# Computed density of states near the Fermi level and Fermi velocity of elemental crystals

The density of states near the Fermi level and Fermi velocity of 21 elemental crystals were calculated with LDA in FLEUR and are gathered in the table that follows. Atomic positions and cells were taken from a prior relaxation with PBE.

<table>
<tr><th>crystal</th><th>structure</th><th>DOS within 0.2 eV of the Fermi level (states/eV per atom)</th><th>mean Fermi velocity (×10⁵ m/s)</th></tr>
<tr><td>As</td><td>Pm-3m</td><td>0.426</td><td>16.254</td></tr>
<tr><td>Se</td><td>Pm-3m</td><td>0.512</td><td>15.740</td></tr>
<tr><td>Sb</td><td>Pm-3m</td><td>0.507</td><td>15.616</td></tr>
<tr><td>Zn</td><td>hcp</td><td>0.196</td><td>14.563</td></tr>
<tr><td>In</td><td>bcc</td><td>0.471</td><td>14.401</td></tr>
<tr><td>Ag</td><td>I4/mmm</td><td>0.283</td><td>13.814</td></tr>
<tr><td>Ag</td><td>P6_3/mmc</td><td>0.280</td><td>13.533</td></tr>
<tr><td>Au</td><td>bcc</td><td>0.299</td><td>13.530</td></tr>
<tr><td>Ge</td><td>I4_1/amd</td><td>0.418</td><td>13.140</td></tr>
<tr><td>Cd</td><td>hcp</td><td>0.270</td><td>12.651</td></tr>
<tr><td>Sn</td><td>I4_1/amd</td><td>0.506</td><td>12.277</td></tr>
<tr><td>Cu</td><td>hcp</td><td>0.334</td><td>9.661</td></tr>
<tr><td>Tc</td><td>fcc</td><td>1.121</td><td>6.737</td></tr>
<tr><td>Ru</td><td>fcc</td><td>1.102</td><td>6.687</td></tr>
<tr><td>Ta</td><td>bcc</td><td>1.375</td><td>5.889</td></tr>
<tr><td>Ta</td><td>fcc</td><td>1.264</td><td>5.496</td></tr>
<tr><td>Nb</td><td>hcp</td><td>1.415</td><td>4.719</td></tr>
<tr><td>Rh</td><td>hcp</td><td>1.707</td><td>3.955</td></tr>
<tr><td>Ti</td><td>I4/mmm</td><td>2.038</td><td>3.073</td></tr>
<tr><td>Ti</td><td>bcc</td><td>2.297</td><td>2.985</td></tr>
<tr><td>Ni</td><td>bcc</td><td>1.901</td><td>2.407</td></tr>
</table>

No crystal here exceeds Ti (bcc) in density of states near the Fermi level, and none falls below Zn, whose value of 0.196 states/eV per atom compares with 2.297 states/eV per atom for Ti (bcc). On the whole, the density of states near the Fermi level runs against the Fermi velocity. Where the Fermi velocity is higher, the density of states near the Fermi level is usually lower. Compare Se with Cd. The former has the higher Fermi velocity, 15.740 ×10⁵ m/s against 12.651 ×10⁵ m/s, but its density of states near the Fermi level is higher, 0.512 states/eV per atom against 0.270 states/eV per atom.